**Data on crystals that contain strontium: maximum atomic spin moment and band gap on the k-point mesh**

This table gives maximum atomic spin moment and band gap on the k-point mesh for 11 crystals that contain strontium. They were computed in VASP at the PBE+U level. Gaps under 0.1 eV are given as zero. The column of mean atomic mass is derived from the formula alone and involves no calculation.

```
crystal     structure  max. spin moment of an atom (μB)  mean atomic mass (u)  gap on the k-point mesh (eV)
SrMn2F8          I422                              3.84                  31.8                           3.4
SrY2FeO5       P4/mbm                              3.68                  44.6                           2.6
SrCr2Ge2O8        P-3                              2.87                  35.8                           2.1
KSrNiO3          Cmce                              1.98                  38.9                           2.0
Sr4CrO6          C2/c                              2.10                  45.3                           1.1
SrEu2Ti3O9   P6_3/mmc                              6.70                  45.3                           0.5
Sr3VPdO6         R-3c                              2.52                  46.9                           0.3
Sr2VSn2O6        Cmce                              0.97                  50.9                           0.2
Sr3CaMn2O6         Cm                              4.01                  42.4                           0.0
SrGd2FeS5      I4/mcm                              6.88                  68.7                           0.0
SrV2TlO6       P4/mmm                              0.90                  49.0                           0.0
```

Crystals with a larger band gap on the k-point mesh mostly have a lower mean atomic mass. Sr3VPdO6 departs from this pattern relative to Sr3CaMn2O6. Its band gap on the k-point mesh is larger, 0.3 eV against 0.0 eV, while its mean atomic mass is higher, 46.9 u against 42.4 u.

The same holds for SrY2FeO5 and KSrNiO3: although the band gap on the k-point mesh of SrY2FeO5 is larger, at 2.6 eV against 2.0 eV for KSrNiO3, the mean atomic mass of SrY2FeO5 is higher, at 44.6 u against 38.9 u. Of the crystals, 3 contain vanadium. Their mean band gap on the k-point mesh is 0.2 eV, compared with 1.5 eV for the remainder.